## Worked example: net spin moments per atom of crystals of space group R32 that contain oxygen

In this example, 6 crystals of space group R32 that contain oxygen are compared. Their net spin moments per atom were calculated with LDA, using VASP. Before these calculations, the crystal structures had been relaxed with PBEsol. It should be kept in mind that the mean atomic mass follows from the formula and is not a result of the calculations.

| crystal | net moment per atom (μB) | mean atomic mass (u) |
|---|---|---|
| LaRu2BiO6 | 0.16 | 64.60 |
| Ca6Ti2ZnCoO12 | 0.14 | 29.66 |
| LaLuFe2O6 | 0.51 | 52.16 |
| CuSnO3 | 0.20 | 46.05 |
| Ca6Ti2CoNiO12 | 0.23 | 29.36 |
| LaFe2BiO6 | 0.55 | 55.56 |

The net spin moment per atom ranges from 0.14 μB for Ca6Ti2ZnCoO12 to 0.55 μB for LaFe2BiO6. A clear link between mean atomic mass and net spin moment per atom is not apparent in this set of crystals. A mean net spin moment per atom of 0.41 μB is found for the 3 crystals that contain lanthanum, and one of 0.19 μB for all the others.